For 7 crystals of two elements, the density, net spin moment per atom and mean nearest-neighbour distance were calculated with PBE using VASP 6.6.1, and the results are given in the table. The mean atomic mass listed in the table is obtained from the formula alone, not from the calculations.

| crystal | structure | density (g/cm³) | mean atomic mass (u) | net moment per atom (μB) | mean nearest-neighbour distance (Å) |
|---|---|---|---|---|---|
| VO2 | Imma | 2.858 | 27.6 | 0.333 | 1.804 |
| FeO2 | Fd-3m | 4.581 | 29.3 | 0.667 | 1.895 |
| CrAu4 | I4/m | 16.046 | 168.0 | 0.763 | 2.878 |
| Co3B | P-3m1 | 8.145 | 46.9 | 0.746 | 2.128 |
| Co3Ir2 | Immm | 14.919 | 112.2 | 0.954 | 2.471 |
| VO2 | P2_1/c | 4.899 | 27.6 | 0.333 | 1.936 |
| HfMn | CsCl type | 12.223 | 116.7 | 0.357 | 2.741 |

For the remaining crystals the mean net spin moment per atom is 0.705 μB, whereas for the 3 crystals that contain oxygen it is 0.444 μB. In most cases, the density is higher where the net spin moment per atom is larger. An exception to this tendency is provided by FeO2 and VO2 (P2_1/c): FeO2 has the larger net spin moment per atom of the two (0.667 μB against 0.333 μB), yet its density (4.581 g/cm³) is lower than that of VO2 (P2_1/c) (4.899 g/cm³).